# Summary of formation energy, volume per atom and Fermi velocity for crystals that contain copper

For 15 crystals that contain copper, the formation energy, volume per atom and Fermi velocity were calculated in VASP with PBE, and the table collects the results.

```
crystal	structure	formation energy (eV/atom)	volume per atom (Å³)	mean Fermi velocity (×10⁵ m/s)
CuPbSe2	P4/mmm	-0.0852	23.81	4.919
CuSnTeSe	R3m	-0.1621	23.62	6.924
CdCuSeS	Pmm2	-0.3195	23.29	2.984
InCu2	CdI2 type	0.2310	16.33	10.119
CuRu2	P4/mmm	1.0706	15.56	3.729
TiCdNiCu	P4mm	-0.1700	15.15	4.197
Cu2AgIr	P2/m	0.2272	14.17	3.773
CuW	CsCl type	0.6261	14.00	3.886
AlCuPt	Imm2	-0.6009	13.87	9.125
LiTiNiCu	P4mm	-0.1252	13.60	3.189
Al2CoCu	R3m	-0.0177	13.45	3.190
Ni2CuPt	P-6m2	0.0449	12.70	2.461
AlCuO2	R3m	-1.6494	11.49	1.238
CoNi2Cu	P4mm	0.0501	11.14	2.587
CoCuC2	Amm2	0.7255	8.70	2.288
```

Of all entries, the volume per atom was largest for CuPbSe2 (23.81 Å³) and smallest for CoCuC2 (8.70 Å³). A larger volume per atom tended to go with a higher Fermi velocity. CdCuSeS and AlCuPt went against this. CdCuSeS had the larger volume per atom, 23.29 Å³ against 13.87 Å³, but its Fermi velocity, 2.984 ×10⁵ m/s, was lower than the 9.125 ×10⁵ m/s of AlCuPt. With almost equal volume per atom (13.87 Å³ for AlCuPt, 13.60 Å³ for LiTiNiCu), the two differed clearly in Fermi velocity, at 9.125 ×10⁵ m/s and 3.189 ×10⁵ m/s. Across the table, the 3 crystals that contain selenium had a mean volume per atom of 23.57 Å³, and the others one of 13.35 Å³.